Results for crystals that contain bismuth: volume per atom and density

We calculated the volume per atom and density of 18 crystals that contain bismuth with PBE, using VASP 6.6.1. The results are collected in the table. One column, the mean atomic mass, comes from the formula rather than from the calculations.

```
crystal	volume per atom (Å³)	density (g/cm³)	mean atomic mass (u)
BiTe (WC type)	33.1	8.45	168.29
Hf3PtBi (Pm-3m)	26.4	11.82	187.91
AlBiO4 (F-43m)	12.0	6.91	49.99
Bi3Br2 (P-6m2)	65.1	4.01	157.35
BiP (WC type)	25.3	7.86	119.98
BiP (Cmcm)	26.3	7.58	119.98
CaCu4Bi (P-6m2)	18.8	7.42	83.87
Bi4Te3 (R-3m)	36.0	8.02	174.10
MoBi (rock salt)	23.0	10.99	152.47
Ca3GeBiH4 (P6/mmm)	25.1	2.98	45.10
SnBiO2 (P-4m2)	21.2	7.04	89.92
BiTe (P4mm)	32.8	8.52	168.29
BiO5 (I222)	13.0	6.16	48.16
Bi2Te2O3 (Cmm2)	23.8	7.20	103.02
BiSbS4 (Cmmm)	27.0	4.71	76.50
BiAs (P3m1)	32.0	7.38	141.95
ScBi2 (P6/mmm)	29.2	8.79	154.31
Bi2Te2O3 (P4/mmm)	28.7	5.97	103.02
```

As a rule, the volume per atom is larger where the mean atomic mass is higher, though the rule is not strict. One exception is MoBi. Its mean atomic mass is higher than that of BiSbS4 (152.47 u against 76.50 u), and still its volume per atom, at 23.0 Å³, is smaller than that of BiSbS4, at 27.0 Å³. The mean atomic mass hardly differs between Bi3Br2 (157.35 u) and ScBi2 (154.31 u), while the volume per atom does: 65.1 Å³ for Bi3Br2, 29.2 Å³ for ScBi2. The largest volume per atom in the table belongs to Bi3Br2, at 65.1 Å³. The smallest belongs to AlBiO4, at 12.0 Å³.